### Distance to the site's neighbours and change in volume per atom of point defects in crystals that contain oxygen

The table lists distance to the site's neighbours and change in volume per atom for 13 point defects in crystals that contain oxygen, calculated with PET-OMat-S in UPET 0.3.1.

```
crystal    crystal structure                      defect  mean distance to neighbours (Å)  change in volume (%)
BaCu3O4                 Cmmm                    16.7% Li                           2.0030                  −1.4
NaCuO                 I4/mmm  Ni-doped, cell of 36 atoms                           1.8403                   0.0
Li2HfMoO6                 R3   W-doped, cell of 40 atoms                           1.9513                   0.3
MgZn5O6                   R3  Al-doped, cell of 24 atoms                           1.8141                   0.3
LiTi2O4               spinel  Fe-doped, cell of 28 atoms                           2.0154                   1.5
CaGe2O5                  P-1  Ga-doped, cell of 32 atoms                           2.0056                   1.5
Al2O3                   Pbcn  Ge-doped, cell of 40 atoms                           2.0615                   1.7
Ag2O3                   Fdd2  Pb-doped, cell of 30 atoms                           2.2160                   1.7
Th2SiGeO8              I-4m2  In-doped, cell of 48 atoms                           2.0349                   2.0
Mg3ZnO4                   Cm                     6.25% F                           2.2257                   2.4
Al2SiO5                 Pnma  Zn-doped, cell of 32 atoms                           2.0901                   3.7
CdSO4                 Pmn2_1  Sb-doped, cell of 24 atoms                           2.4752                   4.4
TiVO4                   Cmmm                    6.25% Cl                           2.4096                   6.8
```

- The distance to the site's neighbours ranges from 1.8141 Å for Al-doped MgZn5O6 up to 2.4752 Å for Sb-doped CdSO4.
- There is a tendency for the distance to the site's neighbours to be larger in crystals whose change in volume per atom is larger.
- An exception appears with Al-doped MgZn5O6 (change in volume per atom 0.3 %, distance to the site's neighbours 1.8141 Å) and BaCu3O4 with 16.7% Li (change in volume per atom −1.4 %, distance to the site's neighbours 2.0030 Å): the crystal with the larger change in volume per atom, Al-doped MgZn5O6, has the smaller distance to the site's neighbours.